Calculations with SevenNet-0 in SevenNet give the minimum optical phonon frequency and volume per atom for the 13 crystals that contain sulfur in the table below.

```
crystal     structure  min. optical phonon at Γ (cm⁻¹)  volume per atom (Å³)
GaCuS2           P3m1                             65.2                  19.4
MgHg3Se2S2       Amm2                             19.9                  28.0
La2HfCuS6       Fm-3m                           -163.1                  21.9
ThKCuS3          Cmcm                             37.1                  25.5
InAuS            Cmme                            -36.7                  30.2
Zr3HfS8         I-42m                             43.1                  20.7
Sn4PbTe4S         R3m                            -44.7                  31.7
CdSn4Te4S         R3m                            -75.0                  30.1
PtSnS4           Imma                             39.9                  23.2
LiGaS2            R3m                             71.0                  20.7
Cu3TeS3Cl         R3m                             45.6                  20.5
ZnCdHgS3         P3m1                             31.2                  24.4
Ge3Pb3Te5S       Pmmm                           -149.5                  30.6
```

The minimum optical phonon frequency ranges from -163.1 cm⁻¹ for La2HfCuS6 up to 71.0 cm⁻¹ for LiGaS2. Crystals with a higher minimum optical phonon frequency mostly have a smaller volume per atom. MgHg3Se2S2 and La2HfCuS6 go against the tendency. Although the minimum optical phonon frequency of MgHg3Se2S2 is higher (19.9 cm⁻¹ versus -163.1 cm⁻¹), its volume per atom is larger than that of La2HfCuS6 (28.0 Å³ versus 21.9 Å³). In the table of phonon frequencies, a negative value stands for an imaginary frequency. When one appears, the structure is not stable in this form.